### Table of band gap and effective electron mass for crystals that contain hafnium

Calculations with AM05 in Quantum ESPRESSO 7.5 gave the band gap and effective electron mass of 7 crystals that contain hafnium, which are collected in this table. The crystal structures had been relaxed with PBEsol before these calculations. The mean atomic mass was taken from the formula and was not calculated.

```
crystal           band gap (eV)  electron mass (mₑ)  mean atomic mass (u)
ZrHfO4 (P-4m2)             4.22               0.819                  55.6
ZrHfSe2O2 (Pmm2)           0.70               0.225                  76.6
Hf2GeO6 (C2)               4.18               0.591                  58.4
HfO2 (Pca2_1)              4.44               1.825                  70.2
HfSi2O6 (C222)             5.10               0.579                  36.7
Zr2HfO6 (C2)               4.80               0.638                  50.8
HfSiO4 (P-6m2)             4.98               0.657                  45.1
```

In this set of crystals, the effective electron mass gave no clear indication of the band gap. The calculated effective electron mass was largest for HfO2 (1.825 mₑ) and smallest for ZrHfSe2O2 (0.225 mₑ).